# Table of density, elastic constant C11 and elastic constant C12 for crystals that contain magnesium

Listed here are 10 crystals that contain magnesium with their density, elastic constant C11 and elastic constant C12, calculated at the MACE-MPA-0 level using MACE.

| crystal | density (g/cm³) | C11 (GPa) | C12 (GPa) |
|---|---|---|---|
| Mg6Te5Se (P3m1) | 3.59 | 59 | 30.1 |
| MgZn4O8 (F-43m) | 4.31 | 72 | 64.5 |
| MgHgS2 (P3m1) | 4.77 | 73 | 44.8 |
| MgSnP (P4/nmm) | 4.21 | 99 | 50.6 |
| Mg3FeS8 (R-3) | 3.01 | 126 | 42.2 |
| BaMgC2O6 (R-3m) | 3.66 | 174 | 64.5 |
| Mg2ZnHgO4 (P4/mmm) | 6.82 | 175 | 118.1 |
| MgGa6Ir6 (P6/mmm) | 12.63 | 255 | 142.5 |
| MgSi2GeN4 (I-4) | 3.71 | 272 | 114.7 |
| MgAl3GaCuO8 (R3m) | 4.35 | 297 | 113.9 |

Crystals with a higher elastic constant C11 mostly have a higher elastic constant C12 as well. Mg3FeS8 does not fit this tendency: its elastic constant C11 is higher than that of MgZn4O8 (126 GPa against 72 GPa), yet its elastic constant C12 is lower (42.2 GPa against 64.5 GPa).

The elastic constant C11 ranges from 59 GPa for Mg6Te5Se to 297 GPa for MgAl3GaCuO8. A similar elastic constant C11 need not mean a similar elastic constant C12. BaMgC2O6 and Mg2ZnHgO4 have elastic constants C11 of 174 GPa and 175 GPa, but elastic constants C12 of 64.5 GPa and 118.1 GPa.